Crystals that contain tantalum: mean nearest-neighbour distance, density and formation energy

This table holds calculated values of mean nearest-neighbour distance, density and formation energy for 10 crystals that contain tantalum. The calculations used RPBE and were run in GPAW 26.7.0. Because RPBE usually overestimates volumes slightly, the densities it gives tend to be slightly low.

```json
[
  {"crystal": "Ta3Fe", "structure": "Fm-3m", "mean nearest-neighbour distance (Å)": 2.78, "density (g/cm³)": 15.1, "formation energy (eV/atom)": 0.04},
  {"crystal": "TaRu", "structure": "CsCl type", "mean nearest-neighbour distance (Å)": 2.76, "density (g/cm³)": 14.4, "formation energy (eV/atom)": -0.27},
  {"crystal": "TaAl4W", "structure": "P4/mmm", "mean nearest-neighbour distance (Å)": 2.74, "density (g/cm³)": 8.0, "formation energy (eV/atom)": -0.01},
  {"crystal": "TaWSi4", "structure": "P4/mmm", "mean nearest-neighbour distance (Å)": 2.66, "density (g/cm³)": 9.2, "formation energy (eV/atom)": -0.34},
  {"crystal": "TaC", "structure": "rock salt", "mean nearest-neighbour distance (Å)": 2.25, "density (g/cm³)": 14.1, "formation energy (eV/atom)": -0.65},
  {"crystal": "K2TaNbO6", "structure": "Fm-3m", "mean nearest-neighbour distance (Å)": 2.19, "density (g/cm³)": 5.6, "formation energy (eV/atom)": -2.40},
  {"crystal": "TiTa2C3", "structure": "I4/mmm", "mean nearest-neighbour distance (Å)": 2.19, "density (g/cm³)": 11.1, "formation energy (eV/atom)": -0.77},
  {"crystal": "TaC", "structure": "zinc blende", "mean nearest-neighbour distance (Å)": 2.10, "density (g/cm³)": 11.2, "formation energy (eV/atom)": -0.15},
  {"crystal": "Ta2O5", "structure": "Cmmm", "mean nearest-neighbour distance (Å)": 1.96, "density (g/cm³)": 7.3, "formation energy (eV/atom)": -2.66},
  {"crystal": "Ta2O5", "structure": "I4/mmm", "mean nearest-neighbour distance (Å)": 1.93, "density (g/cm³)": 5.4, "formation energy (eV/atom)": -2.58}
]
```

Crystals with a higher formation energy mostly have a larger mean nearest-neighbour distance as well. Compare TaC (zinc blende) and TaC (rock salt): the formation energy is -0.15 eV/atom for TaC (zinc blende) and -0.65 eV/atom for TaC (rock salt), while the mean nearest-neighbour distance is 2.10 Å and 2.25 Å. Against the tendency, the mean nearest-neighbour distance of TaC (zinc blende) is smaller. No crystal in the table exceeds the formation energy of Ta3Fe, and none falls below that of Ta2O5 (Cmmm).